## Calculated electron affinity, ionisation energy and minimum direct gap for films that contain silicon

Here we compare electron affinity, ionisation energy and minimum direct gap for 13 films that contain silicon. The values come from calculations with HSE06@PBE, run in GPAW 26.7.0. Each crystal structure was first relaxed with r2SCAN, then used in these calculations.

```
crystal	crystal structure	film	electron affinity (eV)	ionisation energy (eV)	minimum direct gap (eV)
SiGe2Sn(110)	I-42d	4.2 Å, H-capped	2.72	5.3	2.65
BeSiAs2(110)	I-42d	15.1 Å	4.47	5.5	1.73
SiC(10-10)	wurtzite	13.3 Å, H-capped	1.93	5.5	3.99
Rb2SiF6(110)	Fm-3m	11.9 Å	1.14	9.9	8.71
Si5Sn(010)	Imm2	17.8 Å, H-capped	3.45	4.5	1.09
MgSiN2(010)	Pna2_1	16.2 Å	2.02	6.4	4.60
Cs2SiF6(110)	Fm-3m	9.4 Å	1.15	9.6	8.42
ZnSiAsP(010)	Cc	3.9 Å	4.04	6.1	2.03
Ca2Si(111)	antifluorite	8.3 Å	1.71	3.1	1.53
SiGe4(100)	C2/m	17.2 Å, H-capped	3.44	4.7	1.50
SiSn(11-20)	wurtzite	4.2 Å, H-capped	2.45	5.8	3.65
ZrSiO4(110)	I4_1/amd	7.0 Å	2.83	9.0	6.19
Si2Ge2F(0001)	–	13 Å, H-capped, F at the surface	6.35	7.5	1.27
```

Crystals with a larger minimum direct gap mostly have a higher ionisation energy as well. The trend is not strict. Take SiGe2Sn(110) and Si2Ge2F(0001). SiGe2Sn(110) has the larger minimum direct gap, 2.65 eV against 1.27 eV. But its ionisation energy is lower, 5.3 eV against 7.5 eV. The 3 crystals that contain fluorine have a mean ionisation energy of 9.0 eV. The others average 5.6 eV. The highest ionisation energy belongs to Rb2SiF6(110) (9.9 eV). The lowest ionisation energy belongs to Ca2Si(111) (3.1 eV).